The table below lists the volume per atom and density of 13 crystals of space group I-4m2, all calculated at the SevenNet-0 level with SevenNet.

| crystal | volume per atom (Å³) | density (g/cm³) |
|---|---|---|
| Cd3Hg2Te4Se | 35.28 | 6.25 |
| In3AsP2 | 27.31 | 4.88 |
| La2TeSO | 26.31 | 5.72 |
| YInMoGeS8 | 25.18 | 3.46 |
| Mg4SbI2N | 24.73 | 4.09 |
| YTaO4 | 15.15 | 6.10 |
| Mg2Cd3O5 | 14.98 | 5.16 |
| HfGeO4 | 12.66 | 6.89 |
| MgZn2O3 | 12.38 | 4.54 |
| Mg2Zn3O5 | 12.37 | 4.36 |
| HfSi2GeO8 | 10.36 | 5.82 |
| CrWCN | 9.82 | 11.06 |
| AlB2N3 | 7.37 | 3.40 |

The extremes of volume per atom are found in Cd3Hg2Te4Se (35.28 Å³) and AlB2N3 (7.37 Å³). Within this table, the volume per atom and the density show no clear relation to one another. Dividing the mean atomic mass, in u, by the volume per atom, in Å³, and multiplying by 1.6605 gives the density in g/cm³.